This data set lists the maximum atomic spin moment, minimum optical phonon frequency and maximum zone-centre phonon frequency without LO shift of 8 crystals that contain cobalt. All values were calculated with BEEF-vdW in VASP.

| crystal | max. spin moment of an atom (μB) | min. optical phonon at Γ (cm⁻¹) | max. phonon at Γ, no LO shift (cm⁻¹) |
|---|---|---|---|
| Fe2CoSi (F-43m) | 2.65 | 255.67 | 328.2 |
| Fe2CoGe (F-43m) | 2.67 | 208.26 | 255.2 |
| ZnFeCo2 (Heusler) | 2.67 | 207.61 | 257.9 |
| GaFe2Co (F-43m) | 2.58 | 203.52 | 260.8 |
| Fe2CoSn (F-43m) | 2.74 | 173.20 | 237.6 |
| Fe2CoPb (F-43m) | 2.79 | 146.32 | 204.8 |
| FeCo2Pb (Heusler) | 3.00 | 142.97 | 189.4 |
| Ti3Co4 (I4/mmm) | 1.38 | 102.11 | 279.8 |

Of the crystals listed, Ti3Co4 has the smallest maximum atomic spin moment (1.38 μB) and FeCo2Pb the largest (3.00 μB). As a rule, though not without exception, a larger maximum atomic spin moment is accompanied by a lower maximum zone-centre phonon frequency without LO shift in this set. One counter-example is Fe2CoSi, whose maximum atomic spin moment of 2.65 μB is larger than the 2.58 μB of GaFe2Co. Even so, its maximum zone-centre phonon frequency without LO shift is higher, at 328.2 cm⁻¹ compared with 260.8 cm⁻¹. Along Fe2CoSi 2.65 μB, Fe2CoGe 2.67 μB, Fe2CoSn 2.74 μB, Fe2CoPb 2.79 μB, where one element is swapped for its heavier group neighbour at each step, the maximum atomic spin moment rises steadily. Fe2CoSi (2.65 μB) and ZnFeCo2 (2.67 μB) are almost matched in maximum atomic spin moment, yet their maximum zone-centre phonon frequency without LO shift differs noticeably, at 328.2 cm⁻¹ and 257.9 cm⁻¹ respectively.